Crystals of four elements: computed elastic constant C13 and bulk modulus

We calculate the elastic constant C13 and bulk modulus of 15 crystals of four elements with SevenNet-0, using SevenNet 0.13.0, and collect the results in the table below.

| crystal | C13 (GPa) | bulk modulus (GPa) |
|---|---|---|
| Co3Rh3WMo (P-4m2) | 202 | 223.8 |
| HfNiIrSi2 (I-4m2) | 183 | 202.9 |
| Ti4CrFe2Cu (R3m) | 149 | 155.5 |
| LaScAl2O6 (P-3m1) | 145 | 158.2 |
| LaTiAl2O6 (P4/mmm) | 144 | 219.5 |
| ZrHfGe2O8 (I-4) | 134 | 208.4 |
| YGa2InN4 (P-42m) | 104 | 123.9 |
| CaMnIrP2 (I-4m2) | 91 | 123.2 |
| LaYNi2O6 (P4/mmm) | 84 | 161.4 |
| Sr2ZrHfO6 (P4mm) | 84 | 147.6 |
| CdSiCS (P3m1) | 78 | 123.2 |
| Mg2SiSnO6 (R3) | 76 | 158.0 |
| Sr2ScBiO6 (P4/mmm) | 52 | 116.1 |
| Zn2InAgS4 (I-42m) | 52 | 59.7 |
| CdSiSbN (P3m1) | 43 | 57.1 |

The bulk modulus is highest for Co3Rh3WMo, at 223.8 GPa, and lowest for CdSiSbN, at 57.1 GPa. Sorting by bulk modulus, we find that the elastic constant C13 mostly rises along with it.

Mg2SiSnO6 departs from this tendency. Its bulk modulus is higher than that of CaMnIrP2 (158.0 GPa against 123.2 GPa), but its elastic constant C13 is lower (76 GPa against 91 GPa). For the 3 crystals that contain hafnium, the mean bulk modulus is 186.3 GPa, compared with 140.0 GPa for the rest. The bulk modulus barely separates LaScAl2O6 (158.2 GPa) from Mg2SiSnO6 (158.0 GPa), while the elastic constant C13 does: 145 GPa against 76 GPa.